With MACE-MPA-0 in MACE 0.3.16, the Debye temperature, density and Poisson's ratio were calculated for 8 crystals that contain tungsten. The results are listed in the table.

| crystal | structure | elastic Debye temperature (K) | density (g/cm³) | Poisson's ratio |
|---|---|---|---|---|
| AgW3 | R-3m | 269.56 | 17.1 | 0.37 |
| HfTi2WO8 | P2 | 369.86 | 6.3 | 0.37 |
| Ir3WO8 | Immm | 406.52 | 10.8 | 0.36 |
| TaNbW2 | P4/mmm | 314.83 | 15.6 | 0.35 |
| HfWMoC2 | R3m | 402.80 | 12.8 | 0.33 |
| HfTi2WO8 | Imm2 | 492.83 | 6.9 | 0.32 |
| NbCrW2C4 | Pmm2 | 553.17 | 11.4 | 0.31 |
| Ta2WSi4Ge2 | C2 | 511.47 | 10.2 | 0.24 |

The Debye temperature ranges from 269.56 K for AgW3 to 553.17 K for NbCrW2C4. Crystals with a higher Debye temperature mostly have a lower Poisson's ratio. This is a tendency, not a strict rule. Against this tendency, the Poisson's ratio of HfTi2WO8 (P2) (0.37) is higher than that of TaNbW2 (0.35), although HfTi2WO8 (P2) has a higher Debye temperature (369.86 K against 314.83 K).

Whether each of these crystals can actually be made is not shown by such calculations. Some are known only on paper.